Gallium-doped crystals, with calculated maximum gap near the Fermi level and maximum atomic spin moment

Listed below are 11 gallium-doped crystals. For each, the maximum gap near the Fermi level and maximum atomic spin moment were calculated with r2SCAN+rVV10, using the unnamed code. The crystal structures had been relaxed with r2SCAN before these calculations.

<table>
<tr><th>crystal</th><th>crystal structure</th><th>defect</th><th>max. gap near the Fermi level (eV)</th><th>max. spin moment of an atom (μB)</th></tr>
<tr><td>Sr4SnO6</td><td>R-3c</td><td>Ga-doped, cell of 44 atoms</td><td>3.561</td><td>0.1</td></tr>
<tr><td>Ag2SO3</td><td>P2_1/c</td><td>Ga-doped, cell of 48 atoms</td><td>1.408</td><td>0.2</td></tr>
<tr><td>Rb4Ni3Pd3S8</td><td>C2</td><td>Ga-doped, cell of 36 atoms</td><td>0.383</td><td>0.8</td></tr>
<tr><td>BaGeB2O6</td><td>R-3</td><td>Ga-doped, cell of 70 atoms</td><td>4.730</td><td>0.1</td></tr>
<tr><td>MnF2</td><td>P4_2/mnm</td><td>Ga-doped, cell of 24 atoms</td><td>1.053</td><td>4.2</td></tr>
<tr><td>MnS</td><td>I-4m2</td><td>Ga-doped, cell of 32 atoms</td><td>1.662</td><td>4.1</td></tr>
<tr><td>Na2NiO2</td><td>Immm</td><td>Ga-doped, cell of 35 atoms</td><td>0.666</td><td>0.5</td></tr>
<tr><td>SiGeSnN4</td><td>P2_1/m</td><td>Ga-doped, cell of 28 atoms</td><td>2.147</td><td>0.2</td></tr>
<tr><td>Y2Si2O7</td><td>P2_1/m</td><td>Ga-doped, cell of 44 atoms</td><td>5.564</td><td>0.1</td></tr>
<tr><td>CaGe2O5</td><td>Pbam</td><td>Ga-doped, cell of 32 atoms</td><td>3.474</td><td>0.2</td></tr>
<tr><td>Ge2SnO6</td><td>C2/c</td><td>Ga-doped, cell of 36 atoms</td><td>3.139</td><td>0.2</td></tr>
</table>

The maximum atomic spin moment mostly falls as the maximum gap near the Fermi level rises. Crystals with a larger maximum gap near the Fermi level usually show a smaller maximum atomic spin moment. Ga-doped MnF2 and Ga-doped Rb4Ni3Pd3S8 go against this tendency. Ga-doped MnF2 has the larger maximum gap near the Fermi level of the two (1.053 eV against 0.383 eV). Yet its maximum atomic spin moment is larger (4.2 μB against 0.8 μB). The largest maximum gap near the Fermi level in the table belongs to Ga-doped Y2Si2O7, at 5.564 eV. The smallest belongs to Ga-doped Rb4Ni3Pd3S8, at 0.383 eV. The mean maximum gap near the Fermi level is 3.220 eV for the 7 crystals that contain oxygen. It is 1.311 eV for the remaining crystals.